### Isotopically pure lattice thermal conductivity at 300 K and longitudinal speed of sound of crystals with the zinc-blende structure

7 crystals with the zinc-blende structure listed. Their isotopically pure lattice thermal conductivity at 300 K and longitudinal speed of sound were calculated with r2SCAN, run in the unnamed code.

| crystal | lattice thermal conductivity at 300 K, single isotopes (W/(m K)) | longitudinal speed of sound (km/s) |
|---|---|---|
| CdTe | 7 | 3.2 |
| InSb | 16 | 3.6 |
| GaAs | 45 | 5.1 |
| InP | 78 | 4.9 |
| AlP | 107 | 8.2 |
| SiGe | 209 | 6.6 |
| GaN | 311 | 7.5 |

Most crystals here follow one pattern. The higher the longitudinal speed of sound, the higher the isotopically pure lattice thermal conductivity at 300 K. A few break it. Compare GaAs and InP. GaAs has the higher longitudinal speed of sound, 5.1 km/s against 4.9 km/s. But its isotopically pure lattice thermal conductivity at 300 K is lower, 45 W/(m K) against 78 W/(m K). Longitudinal speed of sound runs from 3.2 km/s for CdTe up to 8.2 km/s for AlP.